Calculations with TPSS in VASP 6.6.1 gave the densities of states near the Fermi level of 13 crystals that contain tungsten, which the table reports. The structures used here come from a prior relaxation with r2SCAN. The mean atomic mass requires no calculation. It is fixed by the formula. Calculations of this kind do not show whether all of these crystals can be made. Some exist only on paper.

| crystal | structure | mean atomic mass (u) | DOS within 0.2 eV of the Fermi level (states/eV per atom) |
|---|---|---|---|
| KSrNbWO6 | F-43m | 49.95 | 0.234 |
| InWO4 | Cmmm | 60.44 | 0.207 |
| VW2Si6 | C2/m | 65.24 | 0.306 |
| WP2 | C2/m | 81.93 | 0.296 |
| Ti2W3Si4 | C2/m | 84.40 | 0.538 |
| Ta2WMoN4 | P3m1 | 87.21 | 0.305 |
| WMoBiP3 | Cm | 96.95 | 0.193 |
| Pd2W3Si4 | C2/m | 97.41 | 0.594 |
| HfWSiC | R3m | 100.61 | 0.299 |
| ZrWSi | P-62m | 101.05 | 0.990 |
| ZrHfWC | P-6m2 | 116.39 | 0.888 |
| NbW2Mo | P2/m | 139.13 | 0.418 |
| NbPtIrW5 | Pmm2 | 174.93 | 1.056 |

The density of states near the Fermi level ranges from 0.193 states/eV per atom for WMoBiP3 to 1.056 states/eV per atom for NbPtIrW5. Crystals with a higher density of states near the Fermi level tend to have a higher mean atomic mass. The tendency does not hold for VW2Si6 compared with WMoBiP3. Although the density of states near the Fermi level of VW2Si6 is higher, at 0.306 states/eV per atom against 0.193 states/eV per atom, its mean atomic mass of 65.24 u is lower than the 96.95 u of WMoBiP3. A further exception concerns Ti2W3Si4 and HfWSiC: Ti2W3Si4 has the higher density of states near the Fermi level (0.538 states/eV per atom against 0.299 states/eV per atom), yet its mean atomic mass is lower (84.40 u against 100.61 u).